Point defects in crystals that contain copper and their calculated outward shift of the neighbours, defect formation energy and maximum shift of a host atom

Calculations with UPET 0.3.1 at the PET-OMat-S level supply the outward shift of the neighbours, defect formation energy and maximum shift of a host atom of the 7 point defects in crystals that contain copper assembled in the table.

```
crystal	crystal structure	defect	mean outward shift of neighbours (Å)	defect formation energy (eV)	max. shift of a host atom (Å)
Cu	hcp	Cu vacancy, cell of 35 atoms	0.0	1.097	0.028
LuCu5	F-43m	Cu vacancy (16-fold site), cell of 23 atoms	0.0	0.883	0.029
GaCuO2	P6_3/mmc	Cu vacancy, −1% biaxial strain in the (0001) plane, cell of 31 atoms	0.0	0.791	0.047
Ti2AlCu	P4/mmm	Cu vacancy, cell of 31 atoms	0.0	1.510	0.059
Al7Cu	Cmmm	Cu-on-Al antisite (next to 11 Al and 1 Cu), cell of 32 atoms	0.0	-0.261	0.091
CrCuS2	R3m	Cu vacancy, cell of 27 atoms	0.0	-0.029	0.097
Al2Cu	Pmmm	Cu-on-Al antisite (next to 8 Al and 4 Cu), cell of 36 atoms	0.0	-0.098	0.136
```

Taken together, the entries show the maximum shift of a host atom falling as the defect formation energy grows in most cases, so that a higher defect formation energy mostly goes with a smaller maximum shift of a host atom. A counterexample is provided by the Cu vacancy in Ti2AlCu, whose defect formation energy is higher than that of the Cu vacancy in LuCu5 (1.510 eV against 0.883 eV) while its maximum shift of a host atom is larger (0.059 Å against 0.029 Å). The Cu-on-Al antisite in Al7Cu has the lowest defect formation energy in the table, −0.261 eV, whereas that of the Cu vacancy in Ti2AlCu, 1.510 eV, is the highest.

The energies of the defects, all of which are neutral, are given for the exchange of atoms with the pure elements.